Here we turn to 15 crystals that contain nitrogen, whose density and volume per atom were calculated with SevenNet-l3i5. All calculations were made in SevenNet 0.13.0, and the table below sets out the results.

<table>
<tr><th>crystal</th><th>structure</th><th>density (g/cm³)</th><th>volume per atom (Å³)</th></tr>
<tr><td>AlIn3N4</td><td>Pm</td><td>6.1</td><td>14.6</td></tr>
<tr><td>In2PN</td><td>Pmc2_1</td><td>5.5</td><td>20.5</td></tr>
<tr><td>Mo2N</td><td>I4_1/amd</td><td>9.3</td><td>12.2</td></tr>
<tr><td>La4B2N3O2</td><td>Cm</td><td>6.7</td><td>14.8</td></tr>
<tr><td>Ga3AsN2</td><td>R3</td><td>5.7</td><td>15.2</td></tr>
<tr><td>In2AsN</td><td>P3m1</td><td>6.0</td><td>21.9</td></tr>
<tr><td>AlIn6N7</td><td>C2/m</td><td>7.7</td><td>12.5</td></tr>
<tr><td>Si2GeN4</td><td>Cc</td><td>4.2</td><td>10.3</td></tr>
<tr><td>AlIn5N6</td><td>R3</td><td>6.3</td><td>15.1</td></tr>
<tr><td>Ca3SbN</td><td>Pm-3m</td><td>3.7</td><td>23.2</td></tr>
<tr><td>VNi3N</td><td>Pm-3m</td><td>7.7</td><td>10.4</td></tr>
<tr><td>ThN</td><td>rock salt</td><td>11.8</td><td>17.3</td></tr>
<tr><td>Sc3InN4</td><td>C2/c</td><td>5.3</td><td>11.9</td></tr>
<tr><td>Zr2N2O</td><td>P2_1/m</td><td>5.7</td><td>13.1</td></tr>
<tr><td>Al3GaIn2As3N3</td><td>Cm</td><td>4.8</td><td>18.6</td></tr>
</table>

The largest volume per atom in the table belongs to Ca3SbN (23.2 Å³), the smallest to Si2GeN4 (10.3 Å³). Between the volume per atom and the density no clear relation can be seen in this table. It is useful to keep in mind that the density equals the mean atomic mass divided by the volume per atom. Taking the mass in u and the volume in Å³, one multiplies by 1.6605 to express the density in g/cm³. The volume per atom of Si2GeN4 (10.3 Å³) is close to that of VNi3N (10.4 Å³). Their density, however, differs clearly, 4.2 g/cm³ against 7.7 g/cm³. Among the 3 crystals that contain arsenic, the mean volume per atom is 18.6 Å³. The remaining crystals have a mean of 14.7 Å³.